Results for crystals of four elements: net spin moments per atom

Calculated values of net spin moments per atom follow for 8 crystals of four elements. Method: PBE. Program: SIESTA 5.4.2. The structures had been relaxed beforehand with PBEsol. The mean atomic mass comes from the formula, not from the calculations.

| crystal | mean atomic mass (u) | net moment per atom (μB) |
|---|---|---|
| TiNb2VO8 (Pmmm) | 34.4 | 0.170 |
| TiTaV2O8 (Cm) | 38.2 | 0.250 |
| Sr2VSbO6 (Amm2) | 44.4 | 0.075 |
| La2AlFeO6 (Fm-3m) | 45.7 | 0.494 |
| ScMnNi2P2 (Pmc2_1) | 46.5 | 0.574 |
| Sr2CrWO6 (Fm-3m) | 50.7 | 0.200 |
| Mn2CoNi12Pt (I4/mmm) | 66.8 | 1.013 |
| Fe2Co2NiPt (P4mm) | 80.6 | 1.601 |

On the whole, the mean atomic mass is higher where the net spin moment per atom is larger. La2AlFeO6 goes against this. Its net spin moment per atom is larger than that of Sr2CrWO6 (0.494 μB against 0.200 μB), yet its mean atomic mass is lower (45.7 u against 50.7 u). Mean net spin moment per atom: 0.238 μB for the 5 crystals that contain oxygen, 1.063 μB for the rest.